# Crystals that contain nitrogen: mean nearest-neighbour distance and minimum optical phonon frequency

13 crystals that contain nitrogen are listed below with their mean nearest-neighbour distance and minimum optical phonon frequency. All values were calculated with PET-MAD-S 1.6+D3(BJ) in UPET.

```
crystal           mean nearest-neighbour distance (Å)  min. optical phonon at Γ (cm⁻¹)
YSc2Al2N5 (Imm2)                                2.124                           −189.2
HfPbN2 (P3m1)                                   2.112                             58.6
YScAlN3 (I4mm)                                  2.049                           −235.4
BaSiN2 (R3m)                                    1.918                            118.8
SiGeN2 (R3m)                                    1.813                            149.5
TiMoN2F4 (Amm2)                                 1.793                             89.5
Hf3Si3N8 (C2)                                   1.792                             64.7
MoGeN2F4 (Amm2)                                 1.762                             63.1
Sc2GaInB2N6 (C2)                                1.700                            −38.9
Si2N2O (Cmc2_1)                                 1.660                            178.9
RbN3 (P4/mmm)                                   1.650                            109.1
AsPN2F4 (Cm)                                    1.610                             54.4
GaB3N4 (Imm2)                                   1.502                           −238.8
```

In this set, the mean nearest-neighbour distance is no guide to the minimum optical phonon frequency. Although YSc2Al2N5 and HfPbN2 are close in mean nearest-neighbour distance (2.124 Å and 2.112 Å), the minimum optical phonon frequency of YSc2Al2N5 is −189.2 cm⁻¹ and that of HfPbN2 is 58.6 cm⁻¹. Of the listed crystals, 3 contain scandium. Their mean minimum optical phonon frequency is −154.5 cm⁻¹, against 64.8 cm⁻¹ for the remainder. Range of the minimum optical phonon frequency: from −238.8 cm⁻¹ for GaB3N4 to 178.9 cm⁻¹ for Si2N2O. Where the phonon table gives a negative frequency, the frequency is imaginary, and the structure is not stable in the form computed.